### Calculated elastic constant C11, density and maximum zone-centre phonon frequency without LO shift of crystals that contain iron

For 18 crystals that contain iron, the elastic constant C11, density and maximum zone-centre phonon frequency without LO shift were calculated in UPET 0.3.1 with PET-OMat-S, and the table collects the results. Unlike the other columns, the mean atomic mass was fixed by the formula alone. These results did not establish that all the crystals can be made, and some of them exist only on paper.

| crystal | mean atomic mass (u) | C11 (GPa) | density (g/cm³) | max. phonon at Γ, no LO shift (cm⁻¹) |
|---|---|---|---|---|
| FeNi3PdPt3 (P-4m2) | 115.45 | 256.2 | 14.28 | 247.3 |
| FeCo4Pt3 (I4/mmm) | 109.60 | 336.0 | 14.03 | 241.9 |
| FeRe3Si4 (R3) | 90.85 | 376.4 | 11.36 | 443.6 |
| TlFeAg2S4 (I-4) | 75.53 | 63.5 | 5.31 | 314.9 |
| Fe4Co3Pt (Im-3m) | 74.41 | 170.3 | 10.04 | 290.1 |
| Fe6CoPt (P4/mmm) | 73.64 | 281.6 | 9.91 | 277.8 |
| Zr2FeCu3 (R-3m) | 71.49 | 176.3 | 8.03 | 310.4 |
| FeCu3 (Cu3Au type) | 61.62 | 154.3 | 8.54 | 246.1 |
| Fe7Ru (P-6m2) | 61.50 | 319.1 | 9.46 | 282.5 |
| Cd2Fe3Co3C2 (P4mm) | 59.32 | 308.1 | 8.61 | 605.8 |
| CrGaFeCo (F-43m) | 59.12 | 126.2 | 7.93 | 260.8 |
| FeCoNi6 (P4/mmm) | 58.37 | 249.7 | 8.89 | 275.2 |
| FeCoNi2 (F-43m) | 58.04 | 169.8 | 8.64 | 250.4 |
| FeCoNi2 (R-3m) | 58.04 | 310.0 | 8.76 | 284.1 |
| Fe4P (P-43m) | 50.87 | 17.7 | 6.15 | 416.6 |
| AlFe6AsN2 (I-42m) | 46.50 | 236.6 | 7.24 | 601.0 |
| NbFeN2 (P-4m2) | 44.19 | 131.6 | 6.26 | 519.1 |
| FeNi4S8 (R-3m) | 42.08 | 130.8 | 4.29 | 343.8 |

- A higher elastic constant C11 tended to go with a higher density.
- This did not hold for Cd2Fe3Co3C2 and Fe4Co3Pt. Cd2Fe3Co3C2 had a higher elastic constant C11 (308.1 GPa, against 170.3 GPa for Fe4Co3Pt), and yet its density was lower: 8.61 g/cm³ against 10.04 g/cm³.
- Another pair that did not follow the tendency was Fe7Ru and FeNi3PdPt3. Fe7Ru had the higher elastic constant C11 (319.1 GPa versus 256.2 GPa), but its density was lower, at 9.46 g/cm³ against 14.28 g/cm³.
- The lowest elastic constant C11 in the table belonged to Fe4P (17.7 GPa), the highest to FeRe3Si4 (376.4 GPa).